Calculated surface energy and mean nearest-neighbour distance of films that contain palladium

The following table collects surface energy and mean nearest-neighbour distance for 8 films that contain palladium. These are calculated values, obtained with r2SCAN using the unnamed code.

```
crystal           crystal structure    film  surface energy (J/m²)  mean nearest-neighbour distance (Å)
AuPdSn8(100)                   C222   9.9 Å                  0.586                               2.7425
BaPdSiGe2(100)                 I4mm   6.8 Å                  0.783                               2.6839
ScPdSb(110)            half-Heusler   4.4 Å                  1.238                               2.5829
TiPdSi2(010)                 Pmc2_1  14.3 Å                  1.393                               2.4301
Pd5PtSi3(010)                  Amm2   5.6 Å                  1.594                               2.3769
TiPdGe(10-10)                 P-62m  18.9 Å                  1.710                               2.5496
NiPdSi2(010)                 Pmn2_1  10.7 Å                  1.783                               2.3315
Ni2Pd3PtSi3(010)               Amm2   5.3 Å                  1.982                               2.3074
```

The surface energy of Ni2Pd3PtSi3(010), 1.982 J/m², is the highest in the table, while that of AuPdSn8(100), 0.586 J/m², is the lowest. There is a tendency in the table for the surface energy to be lower where the mean nearest-neighbour distance is larger. TiPdGe(10-10) and TiPdSi2(010) are one example that goes against this tendency. TiPdGe(10-10) has the larger mean nearest-neighbour distance (2.5496 Å against 2.4301 Å), but its surface energy is higher: 1.710 J/m² against 1.393 J/m².